This table covers 11 crystals that contain sulfur. It gives their minimum direct gap, mean nearest-neighbour distance and density, calculated with optB88-vdW. The program was SIESTA 5.4.2. Unlike the other columns, the mean atomic mass follows from the formula.

```
crystal	structure	mean atomic mass (u)	minimum direct gap (eV)	mean nearest-neighbour distance (Å)	density (g/cm³)
Cd3Te2S	Cm	104.08	0.178	2.70	5.3
FePS3	C2/m	36.60	0.241	2.16	3.1
Cd4TeSe2S	Pmm2	95.91	0.400	2.67	5.3
Zn2HgSe2S	I-4m2	86.89	0.461	2.45	6.1
ZrSeS	C2/m	67.42	0.683	2.61	4.6
Mg2InCuS4	I-42m	44.40	1.139	2.40	3.2
MnPS3	C2/m	36.42	1.156	2.18	3.0
Rb2S	antifluorite	67.67	2.299	3.35	2.9
SiS2	Ibam	30.74	2.726	2.18	2.1
Li6SeS2	I4/mmm	20.53	3.664	2.52	2.0
KPH2SO3	Cm	19.02	4.652	1.50	2.3
```

The largest minimum direct gap belongs to KPH2SO3, at 4.652 eV. The smallest minimum direct gap belongs to Cd3Te2S, at 0.178 eV. In most cases a higher density goes with a smaller minimum direct gap. This is a tendency, not a law. Compare Zn2HgSe2S and FePS3. The density of Zn2HgSe2S is higher: 6.1 g/cm³ against 3.1 g/cm³. But its minimum direct gap is larger: 0.461 eV against 0.241 eV.

A calculated result says nothing about synthesis. Some of these crystals are known only on paper.